For 6 crystals of space group P-43m, we calculated lattice parameter a and density with PBEsol+D3(BJ)-ATM in the unnamed code. The results are in the table. The mean atomic mass was not computed. It is taken from each formula.

| crystal | a (Å) | mean atomic mass (u) | density (g/cm³) |
|---|---|---|---|
| GaAl3N4 | 4.39 | 25.84 | 4.07 |
| Ga3AlN4 | 4.45 | 36.52 | 5.52 |
| Ga4SbP3 | 5.56 | 61.70 | 4.77 |
| In4SbP3 | 5.98 | 84.25 | 5.22 |
| Zn3HgTe4 | 6.11 | 113.39 | 6.61 |
| ZnHg3Te4 | 6.33 | 147.19 | 7.72 |

ZnHg3Te4 has the largest lattice parameter a, at 6.33 Å. GaAl3N4 has the smallest lattice parameter a, at 4.39 Å. Ranking the crystals by mean atomic mass or by lattice parameter a gives the same list. The mean lattice parameter a is 4.80 Å for the 3 crystals that contain gallium and 6.14 Å for the rest.